Crystals of space group P2_1/m that contain oxygen: density and refractive index

The table lists 8 crystals of space group P2_1/m that contain oxygen with their density and refractive index, calculated with PBEsol in the unnamed plane-wave code.

```
crystal,density (g/cm³),long-wavelength refractive index
NaHO,2.128,1.560
KClO3,2.340,1.518
CsPH2O4,3.298,1.566
Sc2Si2O7,3.501,1.945
CsAsH2O4,3.632,1.614
Y2Si2O7,4.102,1.828
HfTiO4,4.367,1.895
La2Si2O7,4.605,1.840
```

- The refractive index of Sc2Si2O7, 1.945, is the highest refractive index in the table. At the other end stands KClO3 with 1.518.
- Where the refractive index is higher, the density is mostly higher too.
- An exception is Sc2Si2O7: its refractive index is higher than that of Y2Si2O7 (1.945 against 1.828), yet its density is lower (3.501 g/cm³ against 4.102 g/cm³).
- Mean refractive index: 1.871 for the 3 crystals that contain silicon, 1.631 for all others.